### Table of surface energy, work function and mean nearest-neighbour distance: films that contain palladium

Here we compare 7 films that contain palladium by their surface energy, work function and mean nearest-neighbour distance. The values are not measured but calculated, with PBE in the unnamed plane-wave code.

```json
[
  {"crystal": "PdTe2(001)", "crystal structure": "Pa-3", "film": "10.0 Å", "surface energy (J/m²)": 0.252, "work function (eV)": 4.546, "mean nearest-neighbour distance (Å)": 2.726},
  {"crystal": "NiPdSi(10-10)", "crystal structure": "P-62m", "film": "5.3 Å", "surface energy (J/m²)": 1.704, "work function (eV)": 4.658, "mean nearest-neighbour distance (Å)": 2.332},
  {"crystal": "Hf4CdPd(100)", "crystal structure": "C2/m", "film": "11.8 Å", "surface energy (J/m²)": 2.647, "work function (eV)": 3.934, "mean nearest-neighbour distance (Å)": 2.935},
  {"crystal": "Ga3Pd7(010)", "crystal structure": "C2/m", "film": "6.2 Å", "surface energy (J/m²)": 1.348, "work function (eV)": 4.635, "mean nearest-neighbour distance (Å)": 2.539},
  {"crystal": "Zn2AuPd(110)", "crystal structure": "Heusler", "film": "4.4 Å", "surface energy (J/m²)": 0.901, "work function (eV)": 4.569, "mean nearest-neighbour distance (Å)": 2.697},
  {"crystal": "FePd(11-20)", "crystal structure": "R-3m", "film": "6.8 Å", "surface energy (J/m²)": 1.673, "work function (eV)": 4.381, "mean nearest-neighbour distance (Å)": 2.574},
  {"crystal": "ZnPd(101)", "crystal structure": "P4/mmm", "film": "13.3 Å", "surface energy (J/m²)": 1.149, "work function (eV)": 4.620, "mean nearest-neighbour distance (Å)": 2.639}
]
```

Looking down the column for mean nearest-neighbour distance, we find the largest value for Hf4CdPd(100) (2.935 Å) and the smallest for NiPdSi(10-10) (2.332 Å). Crystals with a larger mean nearest-neighbour distance mostly have a smaller work function. An exception is Zn2AuPd(110): its mean nearest-neighbour distance is larger than that of FePd(11-20) (2.697 Å against 2.574 Å), yet its work function is larger (4.569 eV against 4.381 eV).